This table summarises the formation energies of 12 crystals that contain silicon. The values are not measured but were calculated with PBEsol in GPAW 26.7.0. Of the quantities listed, only the mean atomic mass is independent of the calculations, since it is fixed by the formula.

| crystal | structure | mean atomic mass (u) | formation energy (eV/atom) |
|---|---|---|---|
| TiVSi4 | Amm2 | 35.2 | −0.51 |
| BaTiIr6Si4 | P6/mmm | 120.9 | −0.49 |
| SiCO4 | C2 | 17.3 | −1.90 |
| NiPdIr2Si4 | Pm | 82.7 | −0.66 |
| Si10SnC | C222 | 34.3 | 0.13 |
| NbSi | Amm2 | 60.5 | −0.43 |
| Pd6Pt2Si7Ge | Pm | 81.1 | −0.63 |
| Al2CoNi4Si3 | Amm2 | 43.2 | −0.55 |
| Y2Ni2SiTe | R3m | 75.1 | −0.85 |
| TiCoSiGe | Pmn2_1 | 51.9 | −0.48 |
| CoNiSi4 | Pmmn | 38.3 | −0.55 |
| Si2Sn5C3 | Cm | 68.6 | 0.65 |

Si2Sn5C3 stands at the upper end of the range, with a formation energy of 0.65 eV/atom, and SiCO4 at the lower end, with −1.90 eV/atom. Comparing the formation energy with the mean atomic mass across the table reveals no consistent pattern.